# The change in volume per atom, maximum gap near the Fermi level and distance to the site's neighbours of point defects in crystals that contain silicon

Set out below are the change in volume per atom, maximum gap near the Fermi level and distance to the site's neighbours of 7 point defects in crystals that contain silicon. Every value was calculated with SIESTA 5.4.2, using PBEsol.

```
crystal,crystal structure,defect,change in volume (%),max. gap near the Fermi level (eV),mean distance to neighbours (Å)
VCoSi,I-4m2,"Hf-doped, −1% biaxial strain in the (001) plane, cell of 24 atoms",1.642,0.4,2.415
Si3Bi2O9,P6_3/m,"H-doped, cell of 28 atoms",1.100,2.4,1.694
TiSiO4,Cmmm,12.5% Al,0.799,1.1,1.909
ZnSiN2,R3m,"Ga-doped, −1.6% biaxial strain in the (0001) plane, cell of 28 atoms",0.593,1.1,1.846
Mg2Si,antifluorite,"Ge-doped, cell of 24 atoms",0.198,0.2,2.757
SiC,P3m1,20% P,-1.586,0.9,1.852
SiC2N4,Pn-3m,"Ge-doped, cell of 56 atoms",-7.089,2.5,1.643
```

There is a general tendency for the distance to the site's neighbours to be smaller in those crystals whose maximum gap near the Fermi level is larger. Compare TiSiO4 with 12.5% Al with SiC with 20% P. With 1.1 eV against 0.9 eV, TiSiO4 with 12.5% Al has a larger maximum gap near the Fermi level, yet its distance to the site's neighbours of 1.909 Å is larger than the 1.852 Å of SiC with 20% P.